## Crystals that contain oxygen: band gaps

For 13 crystals that contain oxygen, I ran PBE calculations in GPAW 26.7.0 and collected the band gaps in the table below. Before these calculations, the structures had been relaxed with LDA. The mean atomic mass is not a calculated result. It follows directly from the chemical formula.

```
crystal             band gap (eV)  mean atomic mass (u)
SrCaRu2O6 (Imm2)             0.00                  42.6
Si3GeO8 (Immm)               4.12                  23.7
ZrSiGe2O8 (C2/m)             2.33                  32.7
SiO2 (fluorite)              2.05                  20.0
PbO2 (rutile)                0.00                  79.7
MgZn2CdO4 (P4/mmm)           0.24                  41.4
Ta3VO10 (Pm)                 1.14                  53.8
Ca2ZrTiS2O4 (I4mm)           2.35                  34.7
La2TiRuO6 (P4/mmm)           0.00                  52.3
Sr2HfRuO6 (I4/m)             0.00                  55.1
NbRuO4 (Cmmm)                0.00                  43.0
Sr2HfNbO6 (P4/mmm)           0.00                  54.3
GaPO4 (P3_121)               4.93                  27.4
```

The mean atomic mass and the band gap tend to move in opposite directions in this table. The trend breaks for Ta3VO10 and SrCaRu2O6. Although Ta3VO10 has the higher mean atomic mass of the two (53.8 u and 42.6 u), its band gap is larger, at 1.14 eV against 0.00 eV. The comparison of Ca2ZrTiS2O4 with SiO2 likewise goes against the trend. The mean atomic mass of Ca2ZrTiS2O4 is higher (34.7 u vs. 20.0 u), yet the band gap of Ca2ZrTiS2O4 is larger (2.35 eV vs. 2.05 eV). The mean band gap is 2.83 eV among the 3 crystals that contain silicon and 0.87 eV among the others.